Scope: 11 crystals of space group R-3m. Quantities: Young's modulus and Poisson's ratio. Method: LDA, run in SIESTA 5.4.2.

| crystal | Young's modulus (GPa) | Poisson's ratio |
|---|---|---|
| Sc2CN | 268 | 0.2730 |
| InAuO2 | 90 | 0.3989 |
| MgPbSe2 | 86 | 0.2725 |
| YAgO2 | 85 | 0.3850 |
| CaPbSe2 | 83 | 0.2616 |
| Sn2TeSe | 82 | 0.2506 |
| Sc2Te2Se | 68 | 0.2216 |
| Bi4Te3Se3 | 67 | 0.2654 |
| MgBr2 | 33 | 0.2780 |
| MgI2 | 31 | 0.2667 |
| LiCu3O2 | 15 | 0.4777 |

The extremes of Poisson's ratio are 0.4777 for LiCu3O2 and 0.2216 for Sc2Te2Se. Sorting by Poisson's ratio gives no clear ordering of the Young's modulus. For the 3 crystals that contain oxygen, the mean Poisson's ratio is 0.4205, compared with 0.2612 for the others. The Poisson's ratio of Sc2CN, 0.2730, is close to that of MgBr2, 0.2780. Their Young's moduli differ clearly: 268 GPa against 33 GPa.